Calculated formation energy, density and effective hole mass of crystals that contain carbon

The following table gives the formation energy, density and effective hole mass of 8 crystals that contain carbon. Every value in it was calculated with PBE in the unnamed plane-wave code. PBE usually gives volumes slightly larger than measured, and so densities slightly too low. I should add that calculations of this kind cannot show whether every crystal here can be made. Some exist only on paper.

| crystal | structure | formation energy (eV/atom) | density (g/cm³) | hole mass (mₑ) |
|---|---|---|---|---|
| TiSi2CO8 | C2 | −2.283 | 2.63 | 2.90 |
| SnH5CI3N2 | Amm2 | −0.396 | 3.35 | 0.14 |
| TiSi3C4 | P3m1 | −0.183 | 3.35 | 0.72 |
| HfSi4C5 | P3m1 | −0.141 | 5.03 | 0.43 |
| TiSiC2 | P-4m2 | −0.074 | 3.49 | 1.24 |
| Si2GeSn3C4 | P1 | 0.481 | 5.68 | 0.23 |
| SiGe2Sn3C6 | Cm | 0.558 | 5.94 | 0.32 |
| SiGeSn4C4 | I-4 | 0.609 | 6.10 | 0.18 |

Broadly, I see density and formation energy rising and falling together here, in the sense that a higher density tends to come with a higher formation energy. I would point to HfSi4C5 and TiSiC2 as a case that goes against this. Although HfSi4C5 has the higher density (5.03 g/cm³, compared with 3.49 g/cm³), its formation energy (−0.141 eV/atom) is lower than that of TiSiC2 (−0.074 eV/atom). The 3 crystals that contain germanium have a mean density of 5.91 g/cm³, the others one of 3.57 g/cm³.